Band gaps of crystals of space group P3m1

The band gaps given here for 13 crystals of space group P3m1 were calculated, with G0W0@PBE as the method and VASP as the code. Before these calculations, the structures had been relaxed with PBE. Keep in mind that the mean atomic mass comes from the formula alone, not from the calculations.

<table>
<tr><th>crystal</th><th>mean atomic mass (u)</th><th>band gap (eV)</th></tr>
<tr><td>Al3InN4</td><td>31.5</td><td>2.404</td></tr>
<tr><td>MgZnCdO3</td><td>41.7</td><td>2.142</td></tr>
<tr><td>CsLiSO</td><td>47.0</td><td>2.439</td></tr>
<tr><td>RbLiSO</td><td>35.1</td><td>2.762</td></tr>
<tr><td>ZrCdSeC</td><td>73.7</td><td>1.391</td></tr>
<tr><td>Sc2InBN4</td><td>33.9</td><td>1.668</td></tr>
<tr><td>MgZn2O3</td><td>33.8</td><td>2.597</td></tr>
<tr><td>KLiSO</td><td>23.5</td><td>2.739</td></tr>
<tr><td>Al3BN4</td><td>18.5</td><td>5.691</td></tr>
<tr><td>Cd2HgS3</td><td>86.9</td><td>0.737</td></tr>
<tr><td>CuBiO2</td><td>76.1</td><td>1.413</td></tr>
<tr><td>ScAlInN3</td><td>38.1</td><td>2.746</td></tr>
<tr><td>Si2PbC3</td><td>49.9</td><td>1.104</td></tr>
</table>

Al3BN4 has the largest band gap in the table, 5.691 eV, and Cd2HgS3 the smallest, 0.737 eV. As a rule, the mean atomic mass tends to be lower where the band gap is larger. Against the tendency, the mean atomic mass of ScAlInN3 is higher than that of Al3InN4 (38.1 u against 31.5 u), even though ScAlInN3 has the larger band gap (2.746 eV against 2.404 eV).